The values below were calculated, not measured. They cover volume per atom, density and formation energy for 11 crystals that contain niobium and were obtained with rev-vdW-DF2 in Quantum ESPRESSO. The mean atomic mass was derived from the formula alone.

| crystal | structure | mean atomic mass (u) | volume per atom (Å³) | density (g/cm³) | formation energy (eV/atom) |
|---|---|---|---|---|---|
| NbS2 | R-3m | 52.34 | 19.65 | 4.42 | −1.1727 |
| TaNbW2Te8 | P-6m2 | 138.53 | 26.34 | 8.73 | −0.1827 |
| NbTeSe | P-6m2 | 99.83 | 24.36 | 6.81 | −0.6437 |
| ScNbF8 | Amm2 | 28.98 | 12.13 | 3.97 | −3.4444 |
| Nb2ReMoS8 | Pmm2 | 60.37 | 18.33 | 5.47 | −0.9855 |
| TaNbSeS3 | P3m1 | 74.83 | 20.16 | 6.16 | −1.1146 |
| NbWS4 | P-6m2 | 67.50 | 18.62 | 6.02 | −1.0785 |
| NbWSe3S | P3m1 | 90.95 | 20.67 | 7.31 | −0.8148 |
| TaNbRu2 | P4/mmm | 119.00 | 15.85 | 12.47 | −0.2650 |
| NbTe2 | Pa-3 | 116.04 | 27.03 | 7.13 | −0.0462 |
| Nb2W2Te3Se5 | P3m1 | 110.93 | 23.16 | 7.95 | −0.5003 |

Where the density was higher, the mean atomic mass was mostly higher too. NbWSe3S and NbTeSe did not fit the tendency. NbWSe3S had the higher density, 7.31 g/cm³ against 6.81 g/cm³, and still the lower mean atomic mass, 90.95 u against 99.83 u.

Density is the mean atomic mass divided by the volume per atom. For NbTeSe the volume per atom was 24.36 Å³, against 20.67 Å³ for NbWSe3S, which made NbTeSe less dense despite its heavier atoms. At the top of the range in density stood TaNbRu2 with 12.47 g/cm³, and at the bottom ScNbF8 with 3.97 g/cm³. Crystals that contain tantalum, 3 in all, averaged 9.12 g/cm³ in density, against 6.13 g/cm³ for the remaining ones.